# Distance to the site's neighbours and change in volume per atom of point defects in crystals that contain oxygen

For 16 point defects in crystals that contain oxygen, the distance to the site's neighbours and change in volume per atom given here were calculated with PBEsol, using VASP.

| crystal | crystal structure | defect | mean distance to neighbours (Å) | change in volume (%) |
|---|---|---|---|---|
| NaNO3 | R-3c | Zn-doped, cell of 40 atoms | 2.14 | -3.55 |
| CdO | wurtzite | 25% Ag, −1% biaxial strain in the (0001) plane | 2.16 | -2.04 |
| Na2MgC2O6 | R-3 | Li-doped, cell of 44 atoms | 2.38 | -0.51 |
| Ag2PdO2 | Immm | 7.14% N | 2.05 | -0.44 |
| MgCr2O4 | I4_1/amd | Ni-doped, cell of 28 atoms | 2.02 | -0.31 |
| Ba5SrO6 | C2/m | Rb-doped, cell of 24 atoms | 2.89 | -0.26 |
| Mg2Zn3O5 | R3m | 11.1% Al | 1.80 | -0.02 |
| BaO2 | I4/mmm | K-doped, cell of 24 atoms | 2.79 | 0.21 |
| La2O3 | P-3m1 | N-doped, cell of 30 atoms | 2.40 | 0.21 |
| K2ZrWO6 | P4/mmm | 8.33% N | 1.96 | 0.41 |
| ZrHfTi2O8 | Cm | 16.7% Pd | 2.00 | 0.50 |
| YTaO4 | P2/c | N-doped, cell of 24 atoms | 1.93 | 0.67 |
| LaSO | Cmce | 12.5% Cl | 2.73 | 0.70 |
| CuRhO2 | R-3m | 14.3% Pd | 2.10 | 0.90 |
| MgZnO2 | Pm | Sb-doped, cell of 24 atoms | 2.25 | 4.01 |
| Cs2O | R-3m | 14.3% F, +2% biaxial strain in the (0001) plane | 2.95 | 28.06 |

For the crystals listed, the distance to the site's neighbours and the change in volume per atom appear to be unrelated in any clear way. The distance to the site's neighbours is largest for Cs2O with 14.3% F and smallest for Mg2Zn3O5 with 11.1% Al, with values of 2.95 Å and 1.80 Å.